Crystals of space group P-3c1: lattice parameter c and density

The table below lists lattice parameter c and density for 6 crystals of space group P-3c1, all calculated at the PET-MAD-S 1.6 level with UPET.

| crystal | c (Å) | density (g/cm³) |
|---|---|---|
| Mg4V2O9 | 13.605 | 3.82 |
| Mg4As2O9 | 13.526 | 4.43 |
| Mg4Sb2O9 | 13.974 | 4.97 |
| Mg4Ta2O9 | 14.000 | 6.22 |
| Mg4Bi2O9 | 14.235 | 6.36 |
| Ta2Zn4O9 | 14.111 | 7.80 |

As a rule, a larger lattice parameter c goes along with a higher density in this table. Against this trend, Mg4V2O9 has a larger lattice parameter c than Mg4As2O9 (13.605 Å and 13.526 Å), but its density of 3.82 g/cm³ is lower than the 4.43 g/cm³ of Mg4As2O9.